Below are lattice parameter a and density of 9 crystals with the cubic perovskite structure. They come from LDA calculations run in VASP. The mean atomic mass column is derived from the formula alone. Measured volumes are usually slightly larger than those from LDA. This makes the calculated densities slightly too high.

```
crystal	a (Å)	density (g/cm³)	mean atomic mass (u)
SrIrTe3	5.25	7.6	132.5
SrIrSe3	4.91	7.2	103.4
NaTiTe3	5.30	5.1	90.7
LiLaSe3	4.67	6.2	76.6
SrIrS3	4.67	6.1	75.2
SrIrO3	3.93	9.0	65.6
SrTiO3	3.86	5.3	36.7
CaTiO3	3.81	4.1	27.2
NaBeH3	3.29	1.6	7.0
```

The lattice parameter a and the mean atomic mass tend to rise together. One exception involves NaTiTe3 and SrIrTe3. Of the two, NaTiTe3 has the larger lattice parameter a, 5.30 Å to 5.25 Å. Its mean atomic mass, at 90.7 u, is lower than the 132.5 u of SrIrTe3. In the series SrIrO3 3.93 Å, SrIrS3 4.67 Å, SrIrSe3 4.91 Å, SrIrTe3 5.25 Å, one element moves down a group. The lattice parameter a rises at each step. NaTiTe3 has the largest lattice parameter a in the table, at 5.30 Å. NaBeH3 has the smallest, at 3.29 Å.